## Table of effective electron mass, minimum direct gap and effective hole mass for crystals of space group P3m1

Calculations with LDA in GPAW gave effective electron mass, minimum direct gap and effective hole mass for 14 crystals of space group P3m1, as tabulated below. Structural relaxation was done separately, with PBE, before these runs. The mean atomic mass column is derived from the formula and was not calculated.

| crystal | electron mass (mₑ) | minimum direct gap (eV) | hole mass (mₑ) | mean atomic mass (u) |
|---|---|---|---|---|
| CdPbTeSe | 0.16 | 1.1 | 0.524 | 131.55 |
| LuScBi2O6 | 0.39 | 1.6 | 0.500 | 73.39 |
| Al3SbAs2 | 0.08 | 0.4 | 0.207 | 58.76 |
| AlGa2As2P | 0.06 | 0.6 | 0.126 | 57.87 |
| Zn3SeS2 | 0.12 | 1.2 | 0.289 | 56.54 |
| Mg6TeSe4S | 0.19 | 1.3 | 0.492 | 51.78 |
| Mg3HgS4 | 0.17 | 1.0 | 0.416 | 50.22 |
| Be3HgS4 | 0.29 | 0.8 | 0.625 | 44.48 |
| Mg3Se2S | 0.19 | 2.3 | 0.525 | 43.82 |
| InBN2 | 0.17 | 0.8 | 0.368 | 38.41 |
| HfSi4C5 | 0.85 | 1.1 | 0.730 | 35.09 |
| Si4SnC5 | 0.42 | 2.5 | 0.602 | 29.11 |
| Si4GeC5 | 0.38 | 3.0 | 0.557 | 24.50 |
| B2PN | 0.41 | 1.0 | 0.330 | 16.65 |

Effective electron mass and effective hole mass tend to rise together: where effective electron mass is larger, effective hole mass is usually larger. B2PN and CdPbTeSe do not fit this pattern. Effective electron mass is larger for B2PN (0.41 mₑ against 0.16 mₑ), while its effective hole mass is smaller (0.330 mₑ against 0.524 mₑ). At the top of the effective electron mass range is HfSi4C5 with 0.85 mₑ. At the bottom is AlGa2As2P with 0.06 mₑ. Averaged over the 3 crystals that contain silicon, effective electron mass is 0.55 mₑ. Over the other crystals it is 0.20 mₑ.